### Crystals that contain phosphorus, with calculated bulk modulus and Young's modulus

Using UPET and PET-OMat-S, the bulk modulus and Young's modulus were calculated for 9 crystals that contain phosphorus. The results are tabulated below. Unlike the other columns, the mean atomic mass is obtained from the formula rather than from the calculations.

| crystal | structure | bulk modulus (GPa) | mean atomic mass (u) | Young's modulus (GPa) |
|---|---|---|---|---|
| Al5AsP3N | Imm2 | 90 | 31.7 | 124 |
| Al5In3Sb4P2N2 | Cm | 62 | 66.0 | 60 |
| GaInSbP | R3m | 50 | 84.3 | 73 |
| AlInAsP | Pmn2_1 | 63 | 61.9 | 88 |
| Ca3Ag3SbP2 | P-6 | 58 | 69.7 | 83 |
| AlGa4As2P3 | R3m | 70 | 54.9 | 109 |
| CoReP | Pnma | 272 | 92.0 | 364 |
| Ca8SbAsP2I4 | P-1 | 29 | 67.9 | 44 |
| Al4PN3 | R3m | 140 | 22.6 | 199 |

Taken as a whole, the entries with a higher Young's modulus also show a higher bulk modulus in most cases. The trend does not hold for GaInSbP and Al5In3Sb4P2N2. Although the Young's modulus of GaInSbP is higher (73 GPa compared with 60 GPa), its bulk modulus of 50 GPa is lower than the 62 GPa of Al5In3Sb4P2N2. For the 4 entries that contain antimony, the bulk modulus averages 50 GPa. The corresponding mean for the other entries is 127 GPa.